# Crystals of space group Imm2 that contain nitrogen, minimum direct gaps

I calculated the minimum direct gaps of 7 crystals of space group Imm2 that contain nitrogen with PBE, using Quantum ESPRESSO 7.5, and collected the results in the table below. Before these calculations, the crystal structures were relaxed with PBEsol. Note on the mean atomic mass: it is derived from the formula, not from the calculations.

```json
[
  {"crystal": "YScInN3", "minimum direct gap (eV)": 1.54, "mean atomic mass (u)": 48.5},
  {"crystal": "Sc2Al2GaN5", "minimum direct gap (eV)": 2.56, "mean atomic mass (u)": 28.4},
  {"crystal": "Hf3Sn3N8", "minimum direct gap (eV)": 1.17, "mean atomic mass (u)": 71.7},
  {"crystal": "Ge3Sn3N8", "minimum direct gap (eV)": 0.55, "mean atomic mass (u)": 49.0},
  {"crystal": "NaNO2", "minimum direct gap (eV)": 2.62, "mean atomic mass (u)": 17.2},
  {"crystal": "YScGaN3", "minimum direct gap (eV)": 1.64, "mean atomic mass (u)": 40.9},
  {"crystal": "AlIn2N3", "minimum direct gap (eV)": 0.56, "mean atomic mass (u)": 49.8}
]
```

Most crystals with a higher mean atomic mass come out with a smaller minimum direct gap. Hf3Sn3N8 has a higher mean atomic mass than Ge3Sn3N8 (71.7 u against 49.0 u), yet its minimum direct gap is larger (1.17 eV against 0.55 eV). For YScInN3 I get a mean atomic mass of 48.5 u and for Ge3Sn3N8 one of 49.0 u, nearly the same. The minimum direct gap, however, is 1.54 eV for YScInN3 and 0.55 eV for Ge3Sn3N8. I find the largest minimum direct gap for NaNO2 (2.62 eV) and the smallest minimum direct gap for Ge3Sn3N8 (0.55 eV).

Some of the crystals in this data set exist only on paper, and calculations like these do not show which of them can be made.